**Distance to the site's neighbours and change in volume per atom across point defects in crystals that contain silver**

The table below lists 10 point defects in crystals that contain silver with their distance to the site's neighbours and change in volume per atom, all calculated with SevenNet-l3i5 in SevenNet 0.13.0.

| crystal | crystal structure | defect | mean distance to neighbours (Å) | change in volume (%) |
|---|---|---|---|---|
| GaCd2AgTe4 | I-42m | Ge-doped, cell of 32 atoms | 2.7083 | 0.17 |
| AgO | P4_2/mmc | 12.5% B, −0.8% biaxial strain in the (001) plane | 2.0856 | -0.97 |
| CuAg | P4/nmm | 12.5% Cd | 2.8196 | 4.03 |
| Ni7Ag | Fm-3m | 3.57% Co | 2.5413 | -0.02 |
| NiAg | R-3m | Zn-doped, cell of 32 atoms | 2.6911 | -1.02 |
| Ag2F | CdI2 type | 12.5% Na | 2.2062 | 0.38 |
| GaInCuAgSe4 | I-4 | Cd-doped, cell of 32 atoms | 2.6786 | 2.53 |
| AgAuSb | P4/nmm | Ni-doped, cell of 24 atoms | 2.7685 | -2.71 |
| CaCoAgAs2 | I-4m2 | Pd-doped, cell of 30 atoms | 2.7992 | 1.11 |
| SrAg2 | Imma | Hf-doped, cell of 24 atoms | 3.4883 | -3.78 |

We find no clear connection between the change in volume per atom and the distance to the site's neighbours in these crystals. Among these crystals, CuAg with 12.5% Cd has the largest change in volume per atom, at 4.03 %, and Hf-doped SrAg2 the smallest change in volume per atom, at -3.78 %.